## Table of bulk modulus, density and shear modulus for crystals of two elements

This table holds bulk modulus, density and shear modulus for 6 crystals of two elements. The values come from PBEsol+D3(BJ) calculations run in Quantum ESPRESSO.

| crystal | bulk modulus (GPa) | density (g/cm³) | shear modulus (GPa) |
|---|---|---|---|
| InN (zinc blende) | 145 | 7.097 | 51 |
| BN (zinc blende) | 392 | 3.550 | 396 |
| AlN (zinc blende) | 208 | 3.297 | 120 |
| GaN (zinc blende) | 197 | 6.207 | 106 |
| AgBr (rock salt) | 61 | 7.127 | 11 |
| AgI (rock salt) | 56 | 7.642 | 16 |

No crystal here exceeds the density of AgI, which is 7.642 g/cm³, and none falls below that of AlN, which is 3.297 g/cm³. In most pairs, the crystal with the higher density has the lower bulk modulus. Compare BN with AlN. With 3.550 g/cm³, BN has a higher density than AlN (3.297 g/cm³), and still its bulk modulus of 392 GPa is higher than that of AlN, which is 208 GPa.